### Density and volume per atom of crystals of two elements

The density and volume per atom shown here were obtained from LDA calculations in VASP 6.6.1 for 13 crystals of two elements. The mean atomic mass followed from the formula and was therefore not one of the calculated results. With LDA, volumes tend to be slightly too small and densities slightly too high.

| crystal | structure | density (g/cm³) | mean atomic mass (u) | volume per atom (Å³) |
|---|---|---|---|---|
| La3Ag | ReO3 type | 4.50 | 131.2 | 48.39 |
| PbTe | rock salt | 8.54 | 167.4 | 32.54 |
| BiCl | R-3m | 7.68 | 122.2 | 26.41 |
| SiSe2 | Ibam | 3.97 | 62.0 | 25.93 |
| Y2C | R-3m | 4.86 | 63.3 | 21.62 |
| LaC2 | I4/mmm | 5.59 | 54.3 | 16.12 |
| AlP | rock salt | 3.07 | 29.0 | 15.66 |
| Zr2N | rutile | 7.04 | 65.5 | 15.44 |
| ZnAg | Cmmm | 9.70 | 86.6 | 14.83 |
| FePt | P4/mmm | 15.98 | 125.5 | 13.04 |
| Ta2N | CdI2 type | 15.98 | 125.3 | 13.02 |
| ScB2 | cubic Laves | 4.04 | 22.2 | 9.11 |
| LiH | zinc blende | 0.73 | 4.0 | 9.07 |

I found that a higher mean atomic mass usually went together with a higher density. An exception to this was La3Ag: its mean atomic mass (131.2 u) was higher than that of ZnAg (86.6 u), but its density (4.50 g/cm³) was lower than that of ZnAg (9.70 g/cm³). Although its atoms were heavier, La3Ag was less dense than ZnAg because they took up more room, with a volume per atom of 48.39 Å³ against 14.83 Å³.